Using PBE as implemented in SIESTA, the lattice parameter c and volume per atom were calculated for 16 crystals of space group R3c that contain oxygen. The results are shown below. The mean atomic mass is not a result of the calculations. It follows directly from the chemical formula. Volumes calculated with PBE are generally slightly larger than measured, and the densities are correspondingly slightly low.

| crystal | mean atomic mass (u) | c (Å) | volume per atom (Å³) |
|---|---|---|---|
| NaNbO3 | 32.8 | 13.88 | 12.36 |
| ZnSnO3 | 46.4 | 14.22 | 11.91 |
| ScGaO3 | 32.5 | 13.96 | 11.09 |
| GaInO3 | 46.5 | 14.04 | 11.67 |
| AlGaO3 | 28.9 | 13.30 | 9.45 |
| ScInO3 | 41.6 | 14.61 | 12.72 |
| ScBiO3 | 60.4 | 14.58 | 14.09 |
| LaBiO3 | 79.2 | 15.60 | 17.68 |
| AlBiO3 | 56.8 | 13.35 | 11.36 |
| LuAlO3 | 50.0 | 12.88 | 10.35 |
| AlInO3 | 38.0 | 13.42 | 10.58 |
| ZnSiO3 | 28.3 | 12.44 | 8.69 |
| LiNbO3 | 29.6 | 13.98 | 10.98 |
| MgHfO3 | 50.2 | 14.34 | 11.77 |
| ZnGeO3 | 37.2 | 13.32 | 10.11 |
| ScAlO3 | 24.0 | 13.28 | 10.04 |

Crystals with a larger volume per atom mostly have a larger lattice parameter c as well. Not every pair follows this. Although NaNbO3 has a larger volume per atom than GaInO3 (12.36 Å³ against 11.67 Å³), its lattice parameter c is smaller (13.88 Å against 14.04 Å). The lattice parameter c ranges from 12.44 Å for ZnSiO3 up to 15.60 Å for LaBiO3. The 3 crystals that contain bismuth have a mean lattice parameter c of 14.51 Å. The others have a mean of 13.67 Å.